Below are the elastic constant C11, effective hole mass, bulk modulus and shear modulus for 11 crystals that contain boron, calculated with PBEsol as implemented in GPAW.

\begin{tabular}{lrrrrr}
\hline
crystal & structure & C11 (GPa) & hole mass (mₑ) & bulk modulus (GPa) & shear modulus (GPa) \\
\hline
LuBSe3 & R-3c & 112.45 & 0.4 & 61 & 24.41 \\
B2Te5 & I4/m & 59.93 & 0.3 & 27 & 25.31 \\
CuBTe2 & I-42d & 124.07 & 0.2 & 80 & 45.30 \\
Al2BAsP2 & I-4m2 & 175.69 & 0.3 & 98 & 53.07 \\
GePbB2O6 & R-3 & 296.73 & 1.6 & 133 & 57.72 \\
B4Sb2AsP & I-42m & 236.79 & 0.2 & 127 & 108.28 \\
BAs & zinc blende & 277.85 & 0.2 & 141 & 128.40 \\
AlBO3 & R-3c & 504.07 & 1.3 & 218 & 141.73 \\
BP & zinc blende & 346.53 & 0.3 & 170 & 163.03 \\
BN & zinc blende & 795.89 & 0.5 & 388 & 389.52 \\
BN & wurtzite & 953.50 & 0.7 & 388 & 390.14 \\
\hline
\end{tabular}

The series BN (zinc blende) 388 GPa, BP 170 GPa, BAs 141 GPa changes only one element, moving down a group, and the bulk modulus decreases each time. Crystals with a higher elastic constant C11 tend to have a higher bulk modulus as well, though the trend is not strict. One pair that goes against the trend is GePbB2O6 and BAs. The elastic constant C11 is 296.73 GPa for GePbB2O6 and 277.85 GPa for BAs, while the bulk modulus is 133 GPa and 141 GPa, so the bulk modulus of GePbB2O6 is lower despite its higher elastic constant C11. Keep in mind that this kind of calculation says nothing about whether every one of these crystals can be made. Some are known only on paper.